### Calculated work function and density of states near the Fermi level of films with (100) faces

Calculated values of work function and density of states near the Fermi level are reported here for 14 films with (100) faces. They were obtained with SIESTA 5.4.2 at the PBE level. The atomic positions and cell parameters used were those obtained from a previous PBEsol relaxation.

```
crystal	crystal structure	film	work function (eV)	DOS within 0.2 eV of the Fermi level (states/eV per atom)
Ni3Ru(100)	Pmmn	4.1 Å	4.84	1.81
GaCoAgSb(100)	Pmn2_1	4.7 Å	3.92	1.09
ZrCo2Si2(100)	I4/mmm	7.4 Å	4.23	1.00
TaNb(100)	Cmmm	9.8 Å	2.98	0.88
Zr2N(100)	rutile	13.4 Å	2.50	0.79
TaMoSi2Ge2(100)	C2/m	4.1 Å	4.33	0.79
TaAlGa2(100)	I-4m2	5.7 Å	4.26	0.71
TiVSi3Ge(100)	C2	6.2 Å	4.11	0.68
Al4CuRu(100)	P2_1/m	12.4 Å	4.26	0.47
ZrTiSi3Ge(100)	C2	8.7 Å	3.75	0.46
InAu3(100)	Pmmn	7.1 Å	4.65	0.43
SrAl4(100)	I4/mmm	8.8 Å	3.35	0.43
VO2(100)	rutile	6.8 Å	5.58	0.39
Hf2SiC(100)	Pmn2_1	9.6 Å	3.81	0.38
```

VO2(100) shows the largest work function of all entries, 5.58 eV. At the other end of the range lies Zr2N(100), with 2.50 eV. No clear relation between the work function and the density of states near the Fermi level is apparent in this table. Of the crystals listed, 3 contain zirconium. Their work function averages 3.49 eV, whereas the remaining crystals average 4.19 eV.